Films with (110) faces: ionisation energy, minimum direct gap and electron affinity

We ran HSE06 calculations in the unnamed plane-wave code on 11 films with (110) faces, and the table shows the resulting ionisation energy, minimum direct gap and electron affinity. Structure relaxation was done separately with r2SCAN before the calculations shown here.

```
crystal          crystal structure    film  ionisation energy (eV)  minimum direct gap (eV)  electron affinity (eV)
Na3Bi(110)                   Fm-3m  10.8 Å                     3.3                     0.22                     3.1
LaNiBi(110)           half-Heusler   7.0 Å                     3.6                     0.27                     3.3
Hf2InPt2Sb(110)              I-42d   4.5 Å                     4.1                     0.32                     3.8
TiNiGe(110)           half-Heusler   9.9 Å                     4.3                     0.57                     4.0
BeSnSb2(110)                 I-42d  10.7 Å                     4.9                     0.69                     4.4
BiAsSe(110)                   Pnma   7.0 Å                     5.0                     0.74                     4.2
Mg2Ge(110)            antifluorite   9.0 Å                     4.0                     0.77                     3.3
AlN(110)               zinc blende  18.6 Å                     6.4                     4.19                     2.3
LuVO4(110)                I4_1/amd  10.0 Å                     8.7                     4.24                     4.4
ZrTiO4(110)                   C2/m  11.0 Å                     8.1                     4.94                     3.2
HfO2(110)                 P4_2/mnm   6.9 Å                     8.5                     5.59                     2.9
```

The minimum direct gap ranges from 0.22 eV for Na3Bi(110) up to 5.59 eV for HfO2(110). There is a general tendency for the minimum direct gap to be larger in crystals whose ionisation energy is higher, with some exceptions. The tendency does not hold for TiNiGe(110) and Mg2Ge(110). Although the ionisation energy of TiNiGe(110) is higher (4.3 eV against 4.0 eV), its minimum direct gap is smaller than that of Mg2Ge(110) (0.57 eV against 0.77 eV). If we separate out the 3 crystals that contain oxygen, their mean minimum direct gap is 4.92 eV, against 0.97 eV for the remainder of the table.